CP2K 2026.2 was used with LDA to calculate the gap between filled and empty levels and maximum atomic spin moment of the 10 point defects in crystals that contain aluminium tabulated below. The crystal structures had been relaxed beforehand with PBE, not with the method used for these calculations.

| crystal | crystal structure | defect | gap between filled and empty levels (eV) | max. spin moment of an atom (μB) |
|---|---|---|---|---|
| AlInO3 | Imma | 16.7% N | 0.33 | 0.871 |
| ZnAl2Se4 | I-4 | Al vacancy (site 1 of 2), cell of 34 atoms | 0.31 | 0.447 |
| AlN | wurtzite | H interstitial, cell of 49 atoms | 0.25 | 0.512 |
| InAlN2 | I-42d | Al vacancy, cell of 31 atoms | 0.22 | 0.706 |
| YAl2InN4 | P3m1 | In vacancy, cell of 31 atoms | 0.08 | 0.736 |
| AlP | zinc blende | Al-on-P antisite, cell of 32 atoms | 0.00 | 0.696 |
| ScAlIn2N4 | P-42m | Hg-doped, cell of 32 atoms | 0.00 | 0.152 |
| AlGa5As6 | R3 | As-on-Ga antisite (site 3 of 3), cell of 48 atoms | 0.00 | 0.000 |
| AlGaIn2O6 | P-6m2 | Zn-doped, cell of 30 atoms | 0.00 | 0.111 |
| GaAlP2 | P3m1 | Ga vacancy, cell of 35 atoms | 0.00 | 0.365 |

Sorting the table by maximum atomic spin moment shows that the gap between filled and empty levels is mostly larger where the maximum atomic spin moment is larger, though not in every case. The trend does not hold for the In vacancy in YAl2InN4 and the Al vacancy in ZnAl2Se4. Although the In vacancy in YAl2InN4 has the larger maximum atomic spin moment of the two (0.736 μB versus 0.447 μB), its gap between filled and empty levels of 0.08 eV is smaller than that of the Al vacancy in ZnAl2Se4 (0.31 eV).